Using GPAW and PBEsol+D3(BJ), the ionisation energy and band gap were calculated for 18 films with (100) faces, as listed in the table below. Each crystal structure had first been relaxed with r2SCAN, and these calculations build on that.

```
crystal,crystal structure,film,ionisation energy (eV),band gap (eV)
Ga3Sb2As(100),I-4m2,8.5 Å,4.5,0.512
Al3As2P(100),I-4m2,10.0 Å,5.3,0.815
Ga2InSb3(100),I-4m2,8.8 Å,4.5,0.494
Ge2Sn(100),C2/m,"12.6 Å, H-capped",4.1,0.224
Si5C(100),I-4m2,"3.6 Å, H-capped",4.3,0.861
Ga2SeS(100),Pmn2_1,9.3 Å,5.2,1.098
CsBaI3(100),Pnma,9.1 Å,6.0,3.652
Ga5As3P2(100),Imm2,7.9 Å,5.1,1.074
Ga2AsN(100),Pmn2_1,3.6 Å,5.5,2.049
B2Te5(100),I4/m,11.5 Å,4.8,0.546
Al4GaP5(100),Imm2,7.8 Å,5.7,1.374
GeO2(100),rutile,11.1 Å,8.2,1.975
AlGaInN3(100),P2_1,9.8 Å,5.4,1.339
SnSiO4(100),P-42_1m,4.5 Å,7.9,2.676
Cd2TeSe(100),P4/nmm,8.3 Å,4.9,0.907
Al2O3(100),C2/m,11.5 Å,6.9,4.470
In3As2P(100),I-4m2,8.5 Å,5.0,0.908
Ga5As4P(100),Imm2,6.0 Å,5.1,0.307
```

The largest band gap belongs to Al2O3(100), and the smallest to Ge2Sn(100). In general, where the band gap is larger, the ionisation energy is higher too, with some exceptions. Si5C(100) does not fit this tendency. Its band gap is larger than that of Ga5As4P(100) (0.861 eV against 0.307 eV), yet its ionisation energy is lower (4.3 eV against 5.1 eV). Splitting the table helps here: 3 crystals contain oxygen, with a mean band gap of 3.040 eV, against 1.077 eV for the others.